## Calculated formation energies for crystals of space group Cmmm

This file holds formation energies for 9 crystals of space group Cmmm. The values come from PBEsol calculations run in GPAW 26.7.0. The mean atomic mass is not a calculated result. It follows from the formula.

| crystal | mean atomic mass (u) | formation energy (eV/atom) |
|---|---|---|
| Al6Ni5Cu | 43.24 | -0.6032 |
| RuWO4 | 58.15 | -1.5941 |
| Al3Ni2Cu | 43.65 | -0.5339 |
| TiMo3 | 83.93 | -0.0698 |
| SrLa | 113.27 | 0.1907 |
| MgNiF4 | 26.50 | -2.5582 |
| ZrTiS4 | 44.56 | -1.3493 |
| ZnCd5As2P2 | 83.92 | 0.0411 |
| LaAl2 | 64.29 | -0.3231 |

As a rule of thumb, a higher formation energy comes with a higher mean atomic mass in this table. Some crystals do not follow it. Compare Al6Ni5Cu and RuWO4. Al6Ni5Cu has the higher formation energy, -0.6032 eV/atom against -1.5941 eV/atom. But its mean atomic mass is lower, 43.24 u against 58.15 u. SrLa has the highest formation energy in the table, 0.1907 eV/atom. MgNiF4 has the lowest formation energy, -2.5582 eV/atom.